The table lists the effective hole mass, density, effective electron mass and minimum direct gap of 7 crystals of four elements, as calculated with LDA in SIESTA.

| crystal | structure | hole mass (mₑ) | density (g/cm³) | electron mass (mₑ) | minimum direct gap (eV) |
|---|---|---|---|---|---|
| Sr2HfSnO6 | P4/m | 1.091 | 7.20 | 0.45 | 3.885 |
| Zn2Al3InO8 | R-3m | 1.753 | 5.40 | 0.32 | 3.189 |
| ZrHfSn2O8 | I-4 | 1.832 | 7.91 | 0.43 | 3.149 |
| MgZnW2O8 | P2 | 2.136 | 7.65 | 1.61 | 3.117 |
| Cs2AgBiBr6 | Fm-3m | 0.318 | 5.25 | 0.27 | 2.204 |
| LiGeBSe4 | I-4 | 1.013 | 4.40 | 0.55 | 2.004 |
| Al5Ga2Sb2As5 | R3m | 0.177 | 4.40 | 0.35 | 0.549 |

Crystals with a larger effective hole mass tend to have a higher density as well. An exception is formed by Zn2Al3InO8 and Sr2HfSnO6: Zn2Al3InO8 has the larger effective hole mass (1.753 mₑ against 1.091 mₑ), yet its density is lower (5.40 g/cm³ against 7.20 g/cm³). Averaged over the 4 crystals that contain oxygen, the density is 7.04 g/cm³, compared with 4.68 g/cm³ for the rest of the table.